For 15 crystals that contain rubidium we calculated the densities with PBE, using the unnamed code, and the results are collected in the following table. The column with the mean atomic mass needs no calculation, since the formula fixes it.

```
crystal      structure  mean atomic mass (u)  density (g/cm³)
Rb2Ge              R3m                 81.19            1.902
Rb2TiNiC6N6      Fm-3m                 27.10            2.302
RbAgBr2         P4/mmm                 88.29            4.349
RbBr2           P4/mmm                 81.76            3.385
Rb3Sb2P3         Pm-3m                 74.11            3.474
Rb2Nb           P6/mmm                 87.95            3.694
RbBaSi2         P6/mmm                 69.74            2.472
RbPt3         P6_3/mmc                167.68           10.006
RbY2          fluorite                 87.76            3.279
RbBr         NiAs type                 82.69            3.183
RbZrBr2         P4/mmm                 84.12            5.170
RbMg            P6/mmm                 54.89            1.322
Rb2Ag3          P6/mmm                 98.91            3.165
RbAu2           P6/mmm                159.80            8.172
RbGe2             R-3m                 76.91            4.159
```

RbPt3 has the highest density here, 10.006 g/cm³, while RbMg has the lowest density, 1.322 g/cm³. Crystals with a higher mean atomic mass mostly have a higher density as well. The tendency does not hold everywhere. Compare Rb2Ag3 and RbGe2: the mean atomic mass is 98.91 u for Rb2Ag3 and 76.91 u for RbGe2, while the density is 3.165 g/cm³ for Rb2Ag3 and 4.159 g/cm³ for RbGe2, so the density of Rb2Ag3 is lower. The lower density of Rb2Ag3 compared with RbGe2 comes from the space its atoms occupy. Its volume per atom is 51.89 Å³, against 30.71 Å³ for RbGe2, and since density is the mean atomic mass over the volume per atom, this outweighs the heavier atoms of Rb2Ag3.